Crystals of space group Imm2 compared by minimum direct gap and mean nearest-neighbour distance

Below are the minimum direct gap and mean nearest-neighbour distance of 12 crystals of space group Imm2. The values are results of rev-vdW-DF2 calculations carried out with VASP.

```
crystal,minimum direct gap (eV),mean nearest-neighbour distance (Å)
AlB3N4,2.772,1.502
Al3B5N8,2.363,1.523
AlB3SbN3,1.755,1.595
W2SeS3,1.304,2.437
Mo2SeS3,1.225,2.430
ZnCdSn2O4,1.161,2.109
VReMo2S8,1.150,2.380
VReW2S8,1.090,2.384
W3MoTe8,0.954,2.735
TaNbN2,0.606,2.225
Ge3SnSe2S2,0.470,2.613
Ge3PbSe2S2,0.340,2.623
```

With 2.735 Å, W3MoTe8 has the largest mean nearest-neighbour distance in the table, while AlB3N4 has the smallest, 1.502 Å. Crystals with a larger mean nearest-neighbour distance mostly have a smaller minimum direct gap. One exception is W2SeS3. Its mean nearest-neighbour distance is larger than that of TaNbN2 (2.437 Å against 2.225 Å), but its minimum direct gap, 1.304 eV, is larger than that of TaNbN2, 0.606 eV. Mo2SeS3 and VReMo2S8 also deviate from the trend: Mo2SeS3 has the larger mean nearest-neighbour distance (2.430 Å against 2.380 Å), but its minimum direct gap is larger (1.225 eV against 1.150 eV).

The calculations say nothing about whether all of these crystals can be made, and some of them exist only on paper.